For a first look at crystals that contain tantalum, the table shows the density, formation energy and mean nearest-neighbour distance of 7 of them, as calculated with r2SCAN+rVV10 in the unnamed code.

<table>
<tr><th>crystal</th><th>density (g/cm³)</th><th>formation energy (eV/atom)</th><th>mean nearest-neighbour distance (Å)</th></tr>
<tr><td>TaAlO4 (Cmc2_1)</td><td>6.41</td><td>-2.985</td><td>1.832</td></tr>
<tr><td>TaVMoO8 (P1)</td><td>5.24</td><td>-2.510</td><td>1.766</td></tr>
<tr><td>HfTa6C7 (Immm)</td><td>14.27</td><td>-0.821</td><td>2.229</td></tr>
<tr><td>Ta4Te5S3 (Cm)</td><td>8.16</td><td>-0.723</td><td>2.589</td></tr>
<tr><td>TaVB4 (Pmma)</td><td>8.99</td><td>-0.719</td><td>1.939</td></tr>
<tr><td>TaPtSe2S2 (C2/m)</td><td>7.63</td><td>-0.647</td><td>2.470</td></tr>
<tr><td>Ti3TaMn4 (C2/m)</td><td>8.57</td><td>-0.130</td><td>2.559</td></tr>
</table>

As a general tendency, the mean nearest-neighbour distance is larger where the formation energy is higher. Here is one case that does not fit: the formation energy is -0.647 eV/atom for TaPtSe2S2 and -0.723 eV/atom for Ta4Te5S3, while the mean nearest-neighbour distance is 2.470 Å for TaPtSe2S2 and 2.589 Å for Ta4Te5S3, so TaPtSe2S2 has the smaller mean nearest-neighbour distance of the two.